Transverse speed of sound, mean nearest-neighbour distance and Young's modulus of crystals of space group Pm-3m

Below are 13 crystals of space group Pm-3m. Their transverse speed of sound, mean nearest-neighbour distance and Young's modulus were calculated using PBEsol as implemented in VASP 6.6.1.

| crystal | transverse speed of sound (km/s) | mean nearest-neighbour distance (Å) | Young's modulus (GPa) |
|---|---|---|---|
| K4HI3 | 1.5 | 3.43 | 17 |
| Rb3AgBr4 | 1.4 | 3.28 | 20 |
| K8SeS3 | 2.2 | 3.20 | 25 |
| CdCo3O4 | 1.6 | 2.18 | 53 |
| Ba3CaS4 | 2.6 | 3.10 | 71 |
| CdPb3Se4 | 1.9 | 3.00 | 72 |
| Ca4Se3S | 3.2 | 2.91 | 89 |
| Mg8Si3Pb | 3.5 | 2.78 | 91 |
| Cd4S3O | 2.5 | 2.63 | 103 |
| Zn3CuO4 | 3.0 | 2.13 | 173 |
| In4CN3 | 3.3 | 2.34 | 236 |
| TaO | 3.7 | 2.10 | 449 |
| ZrTa3C4 | 4.2 | 2.25 | 547 |

K4HI3 has the largest mean nearest-neighbour distance in the table (3.43 Å), and TaO the smallest mean nearest-neighbour distance (2.10 Å). Crystals with a larger mean nearest-neighbour distance tend to have a lower Young's modulus. Not every pair fits. Mg8Si3Pb has a mean nearest-neighbour distance of 2.78 Å and CdCo3O4 one of 2.18 Å, yet the Young's modulus of Mg8Si3Pb (91 GPa) is higher than that of CdCo3O4 (53 GPa). Zn3CuO4 and TaO have nearly the same mean nearest-neighbour distance (2.13 Å and 2.10 Å) but clearly different Young's moduli (173 GPa and 449 GPa).